Exercise: maximum atomic spin moment and surface energy across films with (010) faces

Consider 11 films with (010) faces. For each of them, maximum atomic spin moment and surface energy were calculated with PBEsol, using VASP, and the results are collected in the table.

| crystal | crystal structure | film | max. spin moment of an atom (μB) | surface energy (J/m²) |
|---|---|---|---|---|
| HfTaCrN3(010) | Imm2 | 8.7 Å | 2.404 | 1.24 |
| Fe5CoNi2(010) | Cmm2 | 7.7 Å | 2.871 | 2.63 |
| NbVO4(010) | P2_1/c | 9.4 Å | 1.816 | 1.00 |
| Mn2GaB(010) | Pmn2_1 | 6.5 Å | 2.760 | 1.74 |
| Co2Pd4Si3(010) | Amm2 | 15.5 Å | 0.750 | 2.23 |
| La2FeS2O2(010) | C2/m | 5.8 Å | 3.253 | 0.94 |
| NiCu3(010) | C2/m | 3.8 Å | 0.476 | 2.11 |
| Fe2SiGe(010) | Pmn2_1 | 5.5 Å | 2.068 | 2.17 |
| FeCo(010) | P2_1/m | 11.8 Å | 2.744 | 2.67 |
| TaVO4(010) | Cmmm | 6.7 Å | 1.750 | 0.54 |
| CrF2(010) | P2_1/c | 11.6 Å | 3.770 | 0.89 |

Reading down the column, CrF2(010) has the largest maximum atomic spin moment, 3.770 μB, and NiCu3(010) the smallest, 0.476 μB. Within this table, maximum atomic spin moment and surface energy show no clear relation. Both Mn2GaB(010) and FeCo(010) have close values of maximum atomic spin moment (2.760 μB and 2.744 μB), yet Mn2GaB(010) has a surface energy of 1.74 J/m² and FeCo(010) one of 2.67 J/m².